What follows are calculated volume per atom and density for 11 crystals that contain vanadium. I did the calculations in the unnamed code at the PBEsol level.

| crystal | volume per atom (Å³) | density (g/cm³) |
|---|---|---|
| VN (rock salt) | 8.45 | 6.4 |
| VMoN2 (P-6m2) | 9.14 | 7.9 |
| HfV3N4 (Pm-3m) | 9.34 | 8.6 |
| HfVN2 (P4/mmm) | 10.13 | 10.6 |
| Hf2NbVN4 (Cm) | 10.64 | 10.9 |
| SrCa5V4O14 (Amm2) | 11.36 | 4.4 |
| Sr3V2O7 (I4/mmm) | 12.06 | 5.5 |
| TiTaV2Si4 (Pmm2) | 13.98 | 6.6 |
| Ca2V2S3O3 (Fmm2) | 14.79 | 3.7 |
| VS2 (rutile) | 16.69 | 3.8 |
| Ti3VS8 (Immm) | 18.35 | 3.4 |

I see a general trend: a higher density usually comes with a smaller volume per atom. I'd point out Hf2NbVN4 and VN as a counterexample. Hf2NbVN4 has a density of 10.9 g/cm³ and VN one of 6.4 g/cm³, while their volumes per atom are 10.64 Å³ and 8.45 Å³, so the volume per atom of Hf2NbVN4 is larger. For Hf2NbVN4 the mean atomic mass is 70 u, against 32 u for VN. That is what makes Hf2NbVN4 denser, even with its larger volume per atom. I get the highest density for Hf2NbVN4 (10.9 g/cm³) and the lowest density for Ti3VS8 (3.4 g/cm³). Among the 3 crystals that contain hafnium, the mean density is 10.0 g/cm³, compared with 5.2 g/cm³ for the remaining ones.